# Phosphorus-doped crystals that contain germanium: distance to the site's neighbours and change in volume per atom

In UPET, with PET-OMat-S, the distance to the site's neighbours and change in volume per atom were calculated for 9 phosphorus-doped crystals that contain germanium, and the table reports the results.

```
crystal    crystal structure                     defect  mean distance to neighbours (Å)  change in volume (%)
Cu2GeSe3                Imm2  P-doped, cell of 30 atoms                           2.2479                -1.272
Si11Ge                  Pmm2  P-doped, cell of 24 atoms                           2.3574                -0.823
Si8Ge3Sn                P3m1  P-doped, cell of 36 atoms                           2.3855                -0.266
SiGe2                   Cmcm  P-doped, cell of 24 atoms                           2.4275                -0.113
SiGe5Sn2                P3m1  P-doped, cell of 32 atoms                           2.4502                -2.051
SiGe3                 P6_3mc  P-doped, cell of 32 atoms                           2.4507                -0.554
Si2Ge2SnC                 Cm  P-doped, cell of 36 atoms                           2.4509                 2.974
Si3Ge5                   R3m  P-doped, cell of 32 atoms                           2.4528                 0.016
SiGeSn                  P3m1  P-doped, cell of 36 atoms                           2.5473                 0.068
```

Crystals with a larger distance to the site's neighbours mostly have a larger change in volume per atom as well. With a distance to the site's neighbours of 2.4502 Å, P-doped SiGe5Sn2 exceeds P-doped Si11Ge (2.3574 Å) in this respect, yet the change in volume per atom of P-doped SiGe5Sn2, -2.051 %, is smaller than that of P-doped Si11Ge, -0.823 %. Also at odds with the tendency are P-doped SiGe3 and P-doped SiGe2. With 2.4507 Å against 2.4275 Å, P-doped SiGe3 has the larger distance to the site's neighbours, while its change in volume per atom is smaller (-0.554 % compared with -0.113 % for P-doped SiGe2). Nearly equal in distance to the site's neighbours, at 2.4502 Å and 2.4528 Å, P-doped SiGe5Sn2 and P-doped Si3Ge5 still differ clearly in change in volume per atom, at -2.051 % and 0.016 %. Averaged over the 4 crystals that contain tin, the distance to the site's neighbours comes to 2.4585 Å. For the others the mean is 2.3873 Å.